This table records the calculated band gap, volume per atom and density for 9 crystals of space group R-3. All calculations were done with vdW-DF-cx in SIESTA.

```
crystal	band gap (eV)	volume per atom (Å³)	density (g/cm³)
LiAsF6	4.5	12.0	3.377
MgTiO3	3.6	10.4	3.835
LaI3	2.7	46.2	4.665
LiIrF6	0.0	12.6	5.147
TlMo6Se8	0.0	21.8	7.175
PTe3H	0.0	22.6	6.087
ZrTiTa12	0.0	17.9	15.281
Na2ReMoO6	0.0	11.5	6.105
LiMo6Se8	0.0	20.2	6.665
```

Of the crystals in the table, ZrTiTa12 had the highest density, at 15.281 g/cm³, and LiAsF6 the lowest density, at 3.377 g/cm³. The density and the band gap mostly ran in opposite directions: crystals with a higher density generally showed a smaller band gap.